# Table of maximum gap near the Fermi level, distance to the site's neighbours and change in volume per atom for point defects in crystals that contain tantalum

This table holds calculated maximum gap near the Fermi level, distance to the site's neighbours and change in volume per atom for 10 point defects in crystals that contain tantalum. The method is PBEsol, the unnamed program.

<table>
<tr><th>crystal</th><th>crystal structure</th><th>defect</th><th>max. gap near the Fermi level (eV)</th><th>mean distance to neighbours (Å)</th><th>change in volume (%)</th></tr>
<tr><td>LaTaO4</td><td>Cmc2_1</td><td>12.5% Se</td><td>1.950</td><td>2.71</td><td>12.0</td></tr>
<tr><td>CaTa4O11</td><td>P6_322</td><td>Se-doped, cell of 32 atoms</td><td>2.023</td><td>2.58</td><td>2.2</td></tr>
<tr><td>GdTaO4</td><td>C2/c</td><td>Cl-doped, cell of 24 atoms</td><td>3.437</td><td>2.43</td><td>5.7</td></tr>
<tr><td>TaGaO4</td><td>P2/c</td><td>Se-doped, cell of 24 atoms</td><td>1.848</td><td>2.40</td><td>6.1</td></tr>
<tr><td>K2TaNbO6</td><td>Pm</td><td>Zr-doped, cell of 40 atoms</td><td>2.042</td><td>2.08</td><td>1.6</td></tr>
<tr><td>Ta3NbN4O4</td><td>Cm</td><td>Ti-doped, cell of 48 atoms</td><td>1.914</td><td>2.02</td><td>-0.5</td></tr>
<tr><td>Ta2O5</td><td>Pmmn</td><td>25% Sb</td><td>1.330</td><td>1.98</td><td>-0.1</td></tr>
<tr><td>TaAgO3</td><td>R-3c</td><td>Mo-doped, cell of 40 atoms</td><td>1.118</td><td>1.95</td><td>-0.5</td></tr>
<tr><td>TaNbO5</td><td>Amm2</td><td>W-doped, +2.4% biaxial strain in the (001) plane, cell of 28 atoms</td><td>1.545</td><td>1.95</td><td>-0.3</td></tr>
<tr><td>TaGa2SbO8</td><td>Cmmm</td><td>Ge-doped, cell of 48 atoms</td><td>1.504</td><td>1.93</td><td>0.2</td></tr>
</table>

Crystals with a larger distance to the site's neighbours mostly have a larger maximum gap near the Fermi level as well. Exceptions exist. For LaTaO4 with 12.5% Se, the distance to the site's neighbours is 2.71 Å and the maximum gap near the Fermi level 1.950 eV, for Cl-doped GdTaO4 they are 2.43 Å and 3.437 eV, so the distance to the site's neighbours of LaTaO4 with 12.5% Se is larger while its maximum gap near the Fermi level is smaller. Of all entries, Cl-doped GdTaO4 has the largest maximum gap near the Fermi level (3.437 eV) and Mo-doped TaAgO3 the smallest (1.118 eV).